Here are 9 crystals that contain platinum, with their Young's modulus, maximum zone-centre phonon frequency without LO shift, volume per atom and minimum optical phonon frequency as calculated with PET-OMAD-S using UPET.

\begin{tabular}{lrrrrr}
\hline
crystal & structure & Young's modulus (GPa) & max. phonon at Γ, no LO shift (cm⁻¹) & volume per atom (Å³) & min. optical phonon at Γ (cm⁻¹) \\
\hline
LiPt & WC type & 164 & 444.21 & 13.429 & 223 \\
Cu3Ag2Pt & Cm & 133 & 232.35 & 13.855 & 65 \\
Pt2Ir2WMo3 & Pmm2 & 378 & 241.16 & 14.740 & 101 \\
PtRhMo6 & Pm-3 & 246 & 249.23 & 15.075 & 95 \\
Ag5Pt3 & R-3m & 143 & 202.04 & 15.815 & 81 \\
Ag3Pt & P6\_3/mmc & 128 & 190.97 & 16.126 & 73 \\
Ga3Pt2 & P-3m1 & 120 & 215.38 & 16.269 & 85 \\
Lu4Ag2AuPt & R-3m & 93 & 114.87 & 20.875 & 43 \\
PdPtTe2 & P-3m1 & 65 & 175.82 & 21.384 & 65 \\
\hline
\end{tabular}

By and large, the higher the minimum optical phonon frequency, the higher the maximum zone-centre phonon frequency without LO shift. The tendency has exceptions, among them Ag5Pt3 and Cu3Ag2Pt. Although the minimum optical phonon frequency of Ag5Pt3 is higher, at 81 cm⁻¹ against 65 cm⁻¹, its maximum zone-centre phonon frequency without LO shift is lower: 202.04 cm⁻¹ against 232.35 cm⁻¹. LiPt tops the list for minimum optical phonon frequency with 223 cm⁻¹, while Lu4Ag2AuPt comes last with 43 cm⁻¹.